### Crystals that contain germanium: band gap, volume per atom and density

The band gap, volume per atom and density given here for 13 crystals that contain germanium are calculated values (LAK, VASP).

```
crystal     structure  band gap (eV)  volume per atom (Å³)  density (g/cm³)
Ta2Ge2SnC       I-4m2           0.00                  22.4             7.86
Ta10Si3Ge3       Fmm2           0.00                  16.6            13.17
Ni5GeAs        P4/mmm           0.00                  12.5             8.36
CaCo2Ge2       I4/mmm           0.00                  16.5             6.11
TiGeSe4          Cmmm           0.00                  24.2             5.00
Ti2SiGe3         P2/c           0.00                  15.7             6.04
W4Si5Ge3           Cm           0.00                  14.2            10.68
Si7Ge8Sn        P-4m2           0.84                  23.1             4.03
SiGe2           P-3m1           1.00                  22.8             4.20
Ge3C5           P-43m           1.44                  10.6             5.46
TiGeO4           Cmmm           1.80                  10.2             5.02
GeSiC2          P-4m2           2.27                  11.4             4.55
GeO2            Fd-3m           3.83                  20.9             2.77
```

Ta10Si3Ge3 has the highest density of all entries, 13.17 g/cm³, while GeO2 has the lowest density, 2.77 g/cm³. A higher density is mostly accompanied by a smaller band gap in this table. An exception is TiGeO4: its density is higher than that of Si7Ge8Sn (5.02 g/cm³ against 4.03 g/cm³), yet its band gap is larger (1.80 eV against 0.84 eV). For TiGeSe4 and TiGeO4, the density differs only slightly (5.00 g/cm³ against 5.02 g/cm³), whereas the band gap differs considerably (0.00 eV against 1.80 eV).